The data set covers 10 elemental crystals. For each of them the table gives the volume per atom, longitudinal speed of sound and density, calculated with PBE in VASP 6.6.1.

| crystal | volume per atom (Å³) | longitudinal speed of sound (km/s) | density (g/cm³) |
|---|---|---|---|
| In (fcc) | 27.49 | 2.5 | 6.936 |
| Te (P3_121) | 35.06 | 2.6 | 6.044 |
| Hf (fcc) | 22.43 | 3.5 | 13.212 |
| As (Pm-3m) | 20.55 | 4.7 | 6.053 |
| W (Pm-3n) | 16.41 | 5.1 | 18.599 |
| Ti (hcp) | 17.30 | 6.1 | 4.595 |
| Fe (I4/mmm) | 10.75 | 6.4 | 8.623 |
| Mn (fcc) | 10.67 | 7.3 | 8.546 |
| Si (Ia-3) | 18.44 | 8.3 | 2.529 |
| C (P6_3/mmc) | 5.71 | 18.0 | 3.494 |

Of all the crystals here, C has the highest longitudinal speed of sound (18.0 km/s) and In the lowest longitudinal speed of sound (2.5 km/s). Crystals with a larger volume per atom mostly have a lower longitudinal speed of sound. Against this tendency, the longitudinal speed of sound of Si (8.3 km/s) is higher than that of W (5.1 km/s), although Si has a larger volume per atom (18.44 Å³ against 16.41 Å³).